# Crystals that contain cadmium compared by Fermi velocity, density and volume per atom

For 9 crystals that contain cadmium, the Fermi velocity, density and volume per atom given here were calculated with PBEsol, using VASP.

```
crystal   structure  mean Fermi velocity (×10⁵ m/s)  density (g/cm³)  volume per atom (Å³)
CaCd           R-3m                             5.2              4.2                29.918
CdSnAs2         R3m                             4.0              5.6                28.224
CaLaCd2     Heusler                             4.6              6.0                27.855
MgCdTe2        R-3m                             4.1              6.1                26.533
InCdTeSe     P4/mmm                            11.5              7.0                25.729
ErYGaCd       F-43m                             1.4              7.7                23.522
TiCd           R-3m                             3.0              7.3                18.137
CdPtRhBi      F-43m                             3.5             14.2                18.124
CdHgO2       P4/mmm                             3.6             10.5                13.668
```

The density ranges from 4.2 g/cm³ for CaCd to 14.2 g/cm³ for CdPtRhBi. For most pairs of crystals in the table, the one with the larger volume per atom has the lower density. ErYGaCd and TiCd illustrate that the relation is not strict: ErYGaCd has the larger volume per atom of the two (23.522 Å³ against 18.137 Å³), yet the higher density (7.7 g/cm³ against 7.3 g/cm³). Although ErYGaCd has the larger volume per atom, it is the denser of the two, because its atoms are heavier on average: 109.57 u against 80.14 u for TiCd. The volume per atom hardly distinguishes TiCd (18.137 Å³) from CdPtRhBi (18.124 Å³), whereas the density does, being 7.3 g/cm³ for the former and 14.2 g/cm³ for the latter.